### Calculated effective hole mass, band gap and effective electron mass of crystals of four elements

Calculations with revPBE in SIESTA gave the effective hole mass, band gap and effective electron mass of 10 crystals of four elements. The table shows the results. The geometries come from an earlier relaxation with PBEsol. The formula alone gives the mean atomic mass. No calculation is needed for it.

```
crystal            mean atomic mass (u)  hole mass (mₑ)  band gap (eV)  electron mass (mₑ)
Zr2HfSi3O12 (P2)                   35.4             2.4          4.782               1.579
SrCaPt3O8 (R3m)                    64.7             2.5          0.812               1.722
Ga4InBN6 (Cm)                      40.7             0.5          1.574               0.199
La8Te3Se3N4 (Pm)                   99.3             0.8          0.743               0.714
KAl2TlF8 (Cmmm)                    37.5             1.5          5.297               0.766
ZrHf2Si3O12 (P1)                   40.2             2.4          4.922               1.809
Zn3AlInO6 (R3m)                    39.4             0.8          0.571               0.193
La8Se3S3N4 (Pm)                    83.4             1.0          1.052               0.885
LaYAl2O6 (P4/mmm)                  37.8             0.8          3.220               0.512
Mg8ZnCdO10 (C2/m)                  26.6             2.0          2.943               0.335
```

Of all crystals here, ZrHf2Si3O12 has the largest effective electron mass, with 1.809 mₑ. At the other end is Zn3AlInO6, with 0.193 mₑ. Crystals with a larger effective hole mass mostly have a larger effective electron mass as well.

Mg8ZnCdO10 and La8Te3Se3N4 go against this trend. Mg8ZnCdO10 has the larger effective hole mass of the two, 2.0 mₑ against 0.8 mₑ. Yet its effective electron mass is smaller: 0.335 mₑ against 0.714 mₑ. A mean effective electron mass of 0.490 mₑ holds for the 3 crystals that contain aluminium. The other crystals have a mean effective electron mass of 1.035 mₑ. Whether every crystal here can be made is not shown by these calculations. Some have only been described on paper.